In this exercise we work with 8 crystals that contain oxygen, whose volume per atom, band gap and longitudinal speed of sound were computed at the r2SCAN level in the unnamed plane-wave code.

```
crystal,volume per atom (Å³),band gap (eV),longitudinal speed of sound (km/s)
SnSO (P2_13),15.67,0.6,4.9
NbO2 (I4_1/a),11.76,0.7,7.8
Ba8Sb4H2O (I4/mmm),34.42,1.0,3.5
MgCo2O4 (spinel),9.42,1.8,7.9
Ca2LiReO6 (Fm-3m),11.23,2.0,6.0
Y2Au2SO3 (Pm),18.24,2.7,3.6
CaHgO2 (R-3m),17.24,2.8,3.9
LaYNb2O8 (C2),13.12,4.2,6.0
```

Next, set longitudinal speed of sound against volume per atom. On the whole, the crystals with a higher longitudinal speed of sound are those with a smaller volume per atom. Compare NbO2 with Ca2LiReO6. With 7.8 km/s against 6.0 km/s, NbO2 has the higher longitudinal speed of sound, and still its volume per atom is larger: 11.76 Å³ against 11.23 Å³. At the top of the range stands MgCo2O4, with a longitudinal speed of sound of 7.9 km/s. At the bottom stands Ba8Sb4H2O, with 3.5 km/s.